### Table of distance to the site's neighbours, substitution energy and density of states near the Fermi level for point defects in crystals that contain aluminium

Each of the 6 point defects in crystals that contain aluminium in the table has its distance to the site's neighbours, substitution energy and density of states near the Fermi level from a calculation with PBEsol, run in VASP.

```
crystal	crystal structure	defect	mean distance to neighbours (Å)	substitution energy (eV)	DOS within 0.4 eV of the Fermi level (states/eV per atom)
KNa3Al2In2	P-4m2	Sn-doped, cell of 32 atoms	3.2316	-0.121	0.242
MnAl6	Cmcm	Co-doped, cell of 28 atoms	2.5353	-0.356	0.316
Al4Ag3	I4/mmm	B-doped, cell of 35 atoms	2.9600	2.006	0.331
TiTaAlC	P-3m1	Zn-doped, cell of 32 atoms	2.9536	0.714	0.338
Al4CuRu	R-3m	Sn-doped, cell of 24 atoms	2.8054	0.415	0.386
AlRu	P4/mmm	Ge-doped, −2.4% biaxial strain in the (001) plane, cell of 32 atoms	2.5323	0.299	0.673
```

- The distance to the site's neighbours ranges from 2.5323 Å for Ge-doped AlRu to 3.2316 Å for Sn-doped KNa3Al2In2.
- There is a tendency for the density of states near the Fermi level to be lower in crystals whose distance to the site's neighbours is larger.
- Zn-doped TiTaAlC and Co-doped MnAl6 go against the tendency. With 2.9536 Å against 2.5353 Å, the distance to the site's neighbours of Zn-doped TiTaAlC is larger, while its density of states near the Fermi level, 0.338 states/eV per atom, is higher than that of Co-doped MnAl6, 0.316 states/eV per atom.
- Nearly the same distance to the site's neighbours does not mean the same density of states near the Fermi level, as Co-doped MnAl6 (2.5353 Å, 0.316 states/eV per atom) and Ge-doped AlRu (2.5323 Å, 0.673 states/eV per atom) show.

The energies below are for neutral defects, measured against the pure elements as the source and sink of atoms.